**The substitution energy and change in volume per atom of point defects in crystals that contain scandium**

For 9 point defects in crystals that contain scandium, the following table gives the substitution energy and change in volume per atom as calculated with r2SCAN in the unnamed plane-wave code.

\begin{tabular}{lrrrr}
\hline
crystal & crystal structure & defect & substitution energy (eV) & change in volume (\%) \\
\hline
ScAlIn2O6 & R3 & Sn-doped, cell of 40 atoms & 5.28 & 3.422 \\
YSc2InN4 & I4/mmm & Pb-doped, cell of 32 atoms & 6.63 & 2.243 \\
ScN & rock salt & Ca-doped, cell of 54 atoms & 3.68 & 0.943 \\
YSc5In2N8 & R3m & C-doped, cell of 48 atoms & 3.69 & 0.492 \\
Sc4Ge3 & I-43d & Si-doped, cell of 28 atoms & 0.37 & -0.188 \\
Sc6In2CN & Fm-3m & Ga-doped, cell of 40 atoms & 0.05 & -0.673 \\
ScInCu & P6\_3/mmc & Nb-doped, cell of 36 atoms & 1.24 & -1.107 \\
ScZrAgSe4 & Imma & N-doped, cell of 56 atoms & 1.54 & -1.950 \\
Sc2C & CdI2 type & Ta-doped, cell of 27 atoms & 0.30 & -1.966 \\
\hline
\end{tabular}

Pb-doped YSc2InN4 has the highest substitution energy in the table, 6.63 eV, and Ga-doped Sc6In2CN has the lowest, 0.05 eV. The change in volume per atom and the substitution energy largely go together: a larger change in volume per atom usually comes with a higher substitution energy. The tendency does not hold for Si-doped Sc4Ge3 and N-doped ScZrAgSe4. With −0.188 % against −1.950 %, Si-doped Sc4Ge3 has the larger change in volume per atom, yet its substitution energy is lower: 0.37 eV against 1.54 eV.

The energies given are for neutral defects whose atoms are exchanged with the pure elements.